**Density and effective electron mass of crystals of space group Pm that contain nitrogen**

The table below lists the density and effective electron mass of 20 crystals of space group Pm that contain nitrogen. All values were calculated with PBE in CP2K. Volumes calculated with PBE tend to be slightly larger than measured, so the resulting densities are slightly low.

```
crystal      density (g/cm³)  electron mass (mₑ)
Hf3Ge3N8                6.98               0.439
Si5GeN8                 3.51               0.458
ZnAl2GeN4               4.57               0.228
ScGaInN3                5.27               0.201
ZnAl2SiN4               3.96               0.319
Ge3Sn3N8                5.41               0.150
Ge5SnN8                 5.19               0.195
ZnAl2SnN4               4.95               0.173
Si2Ge3SnN8              4.71               0.296
ScGa3In4N8              5.95               0.083
AlIn3N4                 6.02               0.059
SiGe5N8                 4.79               0.275
YAlIn2N4                5.50               0.138
AlGaIn2N4               5.80               0.089
Ge2SnN4                 5.34               0.185
HfSiGe3SnN8             5.65               0.275
Ca12As3PN4              3.05               0.372
Ca12AsP3N4              2.75               0.457
AlGa3In4N8              6.05               0.080
AlIn2BN4                5.51               0.140
```

In most cases, a larger effective electron mass was accompanied by a lower density. An exception to this tendency was Hf3Ge3N8: its effective electron mass was larger than that of ZnAl2SnN4 (0.439 mₑ against 0.173 mₑ), yet its density was higher (6.98 g/cm³ against 4.95 g/cm³). In the series ZnAl2SiN4 0.319 mₑ, ZnAl2GeN4 0.228 mₑ, ZnAl2SnN4 0.173 mₑ, where a single element was replaced by the next one down its group, the effective electron mass fell at each step.